## Calculated band gaps of crystals that contain scandium

The band gaps of 11 crystals that contain scandium were computed at the HSE06 level with the unnamed plane-wave code. The table below gives the results. The geometries came from an earlier relaxation with PBEsol. No calculation was needed for the mean atomic mass, which followed from the formula.

```
crystal,mean atomic mass (u),band gap (eV)
ScZnAu6 (C2/m),161.5,0.000
La2ScFeO6 (P4/mmm),47.5,0.000
Y2Sc2O (P4/mmm),56.7,0.000
KScNb2O6 (Amm2),36.6,0.000
YSc2AlN4 (I4/mmm),32.7,1.369
YSc2GaN4 (I4/mmm),38.1,1.543
Sc3BiSe2O4 (Amm2),56.6,1.799
YScInN3 (P3m1),48.5,1.994
Sc5GaN6 (P-6m2),31.5,2.131
SrSc2TiO6 (Pmc2_1),32.1,3.803
YScAl2O6 (I-42m),28.4,4.698
```

The mean atomic mass mostly fell as the band gap rose across the table. Sc3BiSe2O4 (band gap 1.799 eV, mean atomic mass 56.6 u) and KScNb2O6 (band gap 0.000 eV, mean atomic mass 36.6 u) did not fit: the crystal with the larger band gap had the higher mean atomic mass.